## Computed band gaps for a set of crystals of three elements

The following table lists 11 crystals of three elements together with their band gaps, values that were obtained from WC calculations carried out in Quantum ESPRESSO. Structural relaxation had been performed earlier with PBEsol, and the resulting crystal structures were used as they were. The mean atomic mass listed in the table is not a result of the calculations but follows directly from the chemical formula.

```
crystal           band gap (eV)  mean atomic mass (u)
KBeSb (P6_3mc)              0.6                    57
SnSiO4 (P2)                 2.2                    35
AlInO3 (R3c)                2.4                    38
Ba2SiGe (Amm2)              0.0                    94
Ta2Cd2O7 (Fd-3m)            2.0                    64
ScAlN2 (P3m1)               3.2                    25
In3P2N (P3m1)               0.0                    70
Ta3Nb3Ga2 (Pmm2)            0.0                   120
Mg4CdO5 (Immm)              2.2                    29
Mg2SeS (P-4m2)              2.7                    40
CdSnO3 (R3c)                0.7                    56
```

The mean atomic mass and the band gap tend to run in opposite directions here: a higher mean atomic mass usually goes together with a smaller band gap. The comparison between Mg2SeS and Mg4CdO5 does not fit this picture. The mean atomic mass of Mg2SeS is 40 u, higher than the 29 u of Mg4CdO5, but the band gap of Mg2SeS is larger, at 2.7 eV compared with 2.2 eV.

As is usual for WC, the calculated band gaps are likely to be somewhat smaller than measured values.